## Crystals of four elements: calculated maximum atomic spin moments

Below are maximum atomic spin moments of 15 crystals of four elements. They come from LAK calculations run in VASP 6.6.1. Structure relaxation was done separately, with r2SCAN. The mean atomic mass comes directly from the formula, not from the calculations.

| crystal | structure | max. spin moment of an atom (μB) | mean atomic mass (u) |
|---|---|---|---|
| HfTi2WO8 | Cmmm | 1.286 | 48.84 |
| Hf2TiWO8 | Pmmm | 1.425 | 59.72 |
| TiRuPb4O8 | Cmmm | 1.505 | 78.98 |
| CaSc2FeO6 | R-3 | 1.918 | 28.18 |
| SrSc2FeO6 | R-3 | 1.919 | 32.94 |
| Ti2NbMoO8 | C222 | 2.277 | 34.38 |
| TiCrCN | Cm | 2.518 | 31.47 |
| Li2Mn3GaO8 | R-3m | 2.610 | 26.89 |
| Ba2MnCoO6 | P-3m1 | 2.761 | 48.45 |
| Fe4Co2SiGe | P-4m2 | 2.889 | 55.25 |
| Mn4AlInB4 | Cmmm | 2.942 | 40.48 |
| Mn2Fe4CoNi | P4mm | 3.505 | 56.36 |
| Sc2MnFeO6 | R-3 | 3.817 | 29.67 |
| SrYFe2O5 | P4/mmm | 3.959 | 40.91 |
| Ba2NbFeO6 | Fm-3m | 4.160 | 51.94 |

- Ba2NbFeO6 has the largest maximum atomic spin moment in the table, at 4.160 μB. HfTi2WO8 has the smallest, at 1.286 μB.
- Between the maximum atomic spin moment and the mean atomic mass, this table shows no clear connection.
- Averaged over the 5 crystals that contain titanium, the maximum atomic spin moment is 1.802 μB. The remaining crystals give 3.048 μB.